Using SevenNet at the SevenNet-0 level, the distance to the site's neighbours and change in volume per atom were computed for 7 tungsten-doped crystals that contain vanadium, and the table below reports them.

\begin{tabular}{lrrrr}
\hline
crystal & crystal structure & defect & mean distance to neighbours (Å) & change in volume (\%) \\
\hline
VO2 & P4\_2/mnm & W-doped, cell of 24 atoms & 1.94 & 3.764 \\
YVO4 & I4\_1/amd & W-doped, cell of 36 atoms & 1.81 & 1.726 \\
V2CN & P4/mmm & W-doped, cell of 32 atoms & 2.11 & 2.158 \\
VAlC2 & P3m1 & W-doped, +2\% biaxial strain in the (0001) plane, cell of 32 atoms & 2.06 & 0.774 \\
TaV2 & cubic Laves & W-doped, cell of 24 atoms & 2.95 & -0.549 \\
V3Co & Pm-3n & W-doped, cell of 32 atoms & 2.74 & 1.048 \\
V & bcc & W-doped, cell of 32 atoms & 2.64 & 0.489 \\
\hline
\end{tabular}

Looking at the distance to the site's neighbours column, W-doped TaV2 stands at the top with 2.95 Å, whereas W-doped YVO4, at 1.81 Å, has the smallest distance to the site's neighbours of the table. Across the table, crystals with a larger distance to the site's neighbours mostly have a smaller change in volume per atom, although the link is not strict. A counterexample appears with W-doped VO2 and W-doped YVO4: with 1.94 Å against 1.81 Å, W-doped VO2 has the larger distance to the site's neighbours, and still its change in volume per atom is larger, at 3.764 % compared with 1.726 %.